Density and volume per atom across crystals that contain tellurium, computed values

The values in the table are computed ones: the density and volume per atom of 13 crystals that contain tellurium, from PBE runs in VASP. We list the mean atomic mass as well, but it is fixed by the formula and not computed in these runs.

```
crystal                     density (g/cm³)  mean atomic mass (u)  volume per atom (Å³)
Zr2NbTe4 (C2/m)                       7.063                 112.3                  26.4
Cd2TeO3 (P-6m2)                       6.737                  66.7                  16.4
ScSbTe4 (F-43m)                       6.387                 112.9                  29.3
Si2BiTe5 (P3m1)                       6.372                 112.9                  29.4
Sn2Te (Cm)                            6.257                 121.7                  32.3
Cd2Te (I4/mmm)                        6.240                 117.5                  31.3
BiTe (zinc blende)                    5.905                 168.3                  47.3
GeSnTe3 (cubic perovskite)            5.878                 114.8                  32.4
GeSnTe3 (R-3m)                        5.695                 114.8                  33.5
MgCd5Te6 (P1)                         5.140                 112.7                  36.4
MgZnTe2 (P-4m2)                       4.471                  86.2                  32.0
Al2Te2O (P6/mmm)                      3.275                  65.0                  33.0
Mg5Te3 (R3m)                          2.920                  63.0                  35.9
```

If you compare two crystals from the table, the one with the larger volume per atom usually has the lower density. The tendency does not hold for BiTe and MgZnTe2. The volume per atom of BiTe is larger, 47.3 Å³ compared with 32.0 Å³, but its density, 5.905 g/cm³, is higher than that of MgZnTe2, 4.471 g/cm³. The higher density of BiTe comes from the mass of its atoms. Their average is 168.3 u, against 86.2 u for MgZnTe2, and that more than offsets the extra volume per atom. With nearly equal volume per atom (32.4 Å³ and 33.0 Å³), GeSnTe3 (cubic perovskite) and Al2Te2O still end up with quite different values of the density, 5.878 g/cm³ and 3.275 g/cm³. As a rule, PBE overestimates volumes slightly, and the densities are therefore slightly underestimated.